### Computed maximum gap near the Fermi level and defect formation energy for point defects in crystals that contain tellurium

For 14 point defects in crystals that contain tellurium, the maximum gap near the Fermi level and defect formation energy given here were obtained from PBE calculations carried out with GPAW.

| crystal | crystal structure | defect | max. gap near the Fermi level (eV) | defect formation energy (eV) |
|---|---|---|---|---|
| Sb4Te3S3 | – | S vacancy (3-fold site), sheet, cell of 19 atoms | 0.3 | 1.036 |
| BiSbTe2Se | – | Bi-on-Sb antisite, sheet, cell of 20 atoms | 0.8 | −0.280 |
| ZnHgTeSe | R3m | Hg interstitial, cell of 29 atoms | 0.6 | 1.172 |
| MgCd3Te4 | P3m1 | Cd-on-Mg antisite, cell of 32 atoms | 0.9 | 0.839 |
| SnSb2Te4 | – | Sn vacancy, sheet, cell of 27 atoms | 0.6 | 1.347 |
| Zn3TeSeS | P3m1 | Zn vacancy (next to 4 Te), cell of 35 atoms | 0.3 | 1.496 |
| MgCd4Te4S | Cm | Cd vacancy (site 4 of 4), cell of 29 atoms | 0.9 | 2.780 |
| MgTe | wurtzite | Mg vacancy, −0.75% biaxial strain in the (0001) plane, cell of 35 atoms | 2.2 | 3.973 |
| BiSbTe3 | – | Te vacancy (next to 3 Bi and 3 Sb), sheet, cell of 19 atoms | 0.3 | 1.640 |
| Zn4CdHgTe6 | P3m1 | Hg-on-Te antisite (site 1 of 6), cell of 36 atoms | 0.2 | 2.731 |
| Sb2TeSe2 | – | Sb vacancy (next to 6 Se), sheet, cell of 34 atoms | 1.0 | 1.693 |
| BiSb3Te3S3 | – | S vacancy (next to 1 Bi and 2 Sb), sheet, cell of 19 atoms | 0.4 | 1.262 |
| Pb3TeSeS | P3m1 | S-on-Se antisite, cell of 24 atoms | 0.5 | 0.092 |
| RbFeTe2 | C2/c | Rb vacancy, cell of 31 atoms | 0.3 | 2.260 |

No consistent pattern links the maximum gap near the Fermi level to the defect formation energy among the crystals listed. The 3 crystals that contain magnesium have a mean maximum gap near the Fermi level of 1.3 eV, while the remaining ones average 0.5 eV. Of all the crystals in the table, the Mg vacancy in MgTe shows the largest maximum gap near the Fermi level (2.2 eV) and the Hg-on-Te antisite in Zn4CdHgTe6 the smallest (0.2 eV). All defects considered here are neutral, with energies given for atoms exchanged with the pure elements.